### On the longitudinal speed of sound, bulk modulus and lattice parameter a of crystals of space group P-6 that contain palladium

The longitudinal speed of sound, bulk modulus and lattice parameter a of 9 crystals of space group P-6 that contain palladium were calculated with MACE-MPA-0 by means of MACE 0.3.16. The values are reported in the table below.

| crystal | longitudinal speed of sound (km/s) | bulk modulus (GPa) | a (Å) |
|---|---|---|---|
| Co3Pd3Si2Ge | 5.484 | 175.54 | 6.11 |
| Pd3Ru3Si2Ge | 5.248 | 185.76 | 6.47 |
| Pd3Ir3Si2Ge | 4.848 | 215.51 | 6.41 |
| Pd4SiGe | 4.842 | 162.36 | 6.62 |
| Y3Al3Ni2Pd | 4.818 | 78.79 | 7.14 |
| Y3Al3NiPd2 | 4.676 | 81.52 | 7.20 |
| Pd6SiGe2 | 4.539 | 147.27 | 6.67 |
| Pd3Pt3Si2Ge | 4.394 | 184.05 | 6.54 |
| Pd6SiGeSn | 4.342 | 137.06 | 6.80 |

As a rule, though not without exceptions, the crystals with the higher bulk moduli are those with the smaller lattice parameters a. The tendency does not hold for Pd3Ru3Si2Ge and Co3Pd3Si2Ge. Here Pd3Ru3Si2Ge has the higher bulk modulus (185.76 GPa, against 175.54 GPa for Co3Pd3Si2Ge), but its lattice parameter a, 6.47 Å, is larger than the 6.11 Å found for Co3Pd3Si2Ge. The largest lattice parameter a in the table is found for Y3Al3NiPd2 (7.20 Å), and the smallest lattice parameter a for Co3Pd3Si2Ge (6.11 Å).